# Crystals that contain oxygen: effective hole mass and band gap

The effective hole mass and band gap were calculated for 9 crystals that contain oxygen. The method is r2SCAN. The program is the unnamed code.

```json
[
  {"crystal": "CaCdBi4O12", "structure": "Pm", "hole mass (mₑ)": 2.2, "band gap (eV)": 0.54},
  {"crystal": "LaSc2GaO6", "structure": "R3", "hole mass (mₑ)": 1.8, "band gap (eV)": 4.89},
  {"crystal": "AlGaO3", "structure": "R3c", "hole mass (mₑ)": 1.5, "band gap (eV)": 4.81},
  {"crystal": "SrMgO4", "structure": "I422", "hole mass (mₑ)": 1.4, "band gap (eV)": 3.20},
  {"crystal": "Mg3Zn2CdO6", "structure": "P3m1", "hole mass (mₑ)": 1.0, "band gap (eV)": 1.24},
  {"crystal": "Mg3Zn2HgO6", "structure": "P3m1", "hole mass (mₑ)": 0.8, "band gap (eV)": 0.40},
  {"crystal": "La2YSc3O9", "structure": "P4/mmm", "hole mass (mₑ)": 0.7, "band gap (eV)": 3.12},
  {"crystal": "Zr3HfO8", "structure": "P4/mmm", "hole mass (mₑ)": 0.7, "band gap (eV)": 3.87},
  {"crystal": "TiSnO3", "structure": "cubic perovskite", "hole mass (mₑ)": 0.4, "band gap (eV)": 1.27}
]
```

The largest value of the band gap is 4.89 eV, for LaSc2GaO6. The smallest is 0.40 eV, for Mg3Zn2HgO6. The band gap and the effective hole mass show no clear relation in this table.